Point defects in crystals that contain hafnium: change in volume per atom and distance to the site's neighbours

Listed below are 14 point defects in crystals that contain hafnium together with their change in volume per atom and distance to the site's neighbours. These values were obtained from calculations with PBE performed in GPAW.

```
crystal     crystal structure                                         defect  change in volume (%)  mean distance to neighbours (Å)
Hf5Ga3               P6_3/mcm                                          5% Nb                -0.741                             3.22
HfPdSi                   Pnma                                         25% Ta                -1.869                             3.02
HfTi3Si8                 Amm2                                       12.5% In                 5.439                             2.91
HfTiW4                  F-43m                                         25% Nb                 1.759                             2.69
HfAl2             cubic Laves                                       3.12% Au                 0.063                             2.62
HfTaPd2Si4                 Pm  25% Pt, −1% biaxial strain in the (100) plane                 0.071                             2.61
Hf2CN                  P4/mmm                     Cl-doped, cell of 32 atoms                 3.017                             2.53
HfTiSiC                Pmc2_1                      S-doped, cell of 32 atoms                 2.667                             2.41
Zr7HfN8                I4/mmm                                       14.3% Sn                 2.686                             2.33
Zr2HfN3                 P-3m1                                        16.7% C                 1.474                             2.29
HfTaNbC3                 I4mm                                        6.67% B                 0.603                             2.29
HfNbAlC                 P-3m1                                       12.5% Sc                 0.116                             2.27
HfGeSn2O8                Immm                     In-doped, cell of 24 atoms                 1.419                             2.16
BaHfFe2O6                  R3                     Co-doped, cell of 30 atoms                -0.537                             2.10
```

No clear relation between the distance to the site's neighbours and the change in volume per atom was evident in this table. The change in volume per atom ranged from -1.869 % for HfPdSi with 25% Ta to 5.439 % for HfTi3Si8 with 12.5% In. Separating the 3 crystals that contain titanium from the others gave a mean change in volume per atom of 3.288 % for the former and 0.573 % for the latter.